Crystals of three elements: effective electron mass and band gap

The effective electron mass and band gap of 10 crystals of three elements were computed with LDA in GPAW 26.7.0. The table collects the results. The structures used here had been relaxed with r2SCAN+D3(BJ).

```
crystal,electron mass (mₑ),band gap (eV)
SbSI (Pnma),0.33,1.490
In4SeS3 (P1),0.27,1.018
BiSBr (Pnma),0.38,1.800
HfSeS (P2/m),0.41,0.406
Ga2SeS (C2/m),0.14,0.989
SrSnBr4 (P4/nmm),0.53,2.330
Hf2TiS6 (C2/m),0.65,0.355
GaInS2 (C2/m),0.16,0.907
BaPbF4 (P4/nmm),0.59,3.972
H4C8N (P-1),2.27,1.378
```

We find no clear link between the band gap and the effective electron mass here.